For 8 films with (100) faces, maximum atomic spin moment, mean nearest-neighbour distance and density of states near the Fermi level were calculated with PBEsol in GPAW and are given in the table.

```
crystal        crystal structure   film  max. spin moment of an atom (μB)  mean nearest-neighbour distance (Å)  DOS within 0.2 eV of the Fermi level (states/eV per atom)
TaMnGe4(100)                C2/m  8.2 Å                               1.7                                 2.60                                                       0.67
Mn2CuSn(100)                Ama2  6.4 Å                               3.2                                 2.59                                                       0.83
CaMn2Ge2(100)             I4/mmm  3.9 Å                               2.9                                 2.52                                                       0.75
LaFeGe3(100)                I4mm  6.5 Å                               2.0                                 2.50                                                       0.80
Fe3Co(100)                  Pmma  5.9 Å                               2.7                                 2.41                                                       0.91
FeNi(100)                 P4/nmm  6.1 Å                               2.8                                 2.39                                                       1.13
TiVO4(100)                 I-4m2  5.6 Å                               0.8                                 1.84                                                       0.33
VO2(100)                P4_2/mnm  6.8 Å                               1.4                                 1.83                                                       0.42
```

The density of states near the Fermi level ranged from 0.33 states/eV per atom for TiVO4(100) to 1.13 states/eV per atom for FeNi(100). Where the maximum atomic spin moment was larger, the density of states near the Fermi level was mostly higher too.

Mn2CuSn(100) and FeNi(100) did not fit the tendency. Mn2CuSn(100) had the larger maximum atomic spin moment, 3.2 μB against 2.8 μB, and still the lower density of states near the Fermi level, 0.83 states/eV per atom against 1.13 states/eV per atom. A mean density of states near the Fermi level of 0.95 states/eV per atom was found for the 3 crystals that contain iron, and of 0.60 states/eV per atom for the others.